**Crystals of three elements: density, density of states near the Fermi level and formation energy**

Calculated values, PBEsol in GPAW 26.7.0: density, density of states near the Fermi level and formation energy for 13 crystals of three elements, one row per crystal.

```
crystal	structure	density (g/cm³)	DOS within 0.2 eV of the Fermi level (states/eV per atom)	formation energy (eV/atom)
KVTe2	R3m	5.067	0.979	-0.549
Mg4GaRe	F-43m	5.467	0.938	0.655
TiVSi2	P4/mmm	4.262	0.758	-0.237
ZrNi2Sb	P6_3/mmc	8.875	0.741	-0.629
CdHgSb	half-Heusler	9.068	0.527	0.144
Nb4P2O	P-6m2	6.955	0.457	-0.958
Al2PtRh	P4/mmm	10.570	0.404	-0.989
Li3MgIn4	P-4m2	5.071	0.367	-0.213
TaNbC2	R-3m	11.275	0.340	-0.666
Au3SnSb	P2/m	12.159	0.332	-0.059
Al4Ni3Cu	P4/mmm	5.987	0.312	-0.567
Al5CuPt2	Pm	8.326	0.284	-0.511
Li6CS	P-6m2	1.454	0.108	-0.264
```

Sorting by the density does not bring the formation energy into any recognisable order.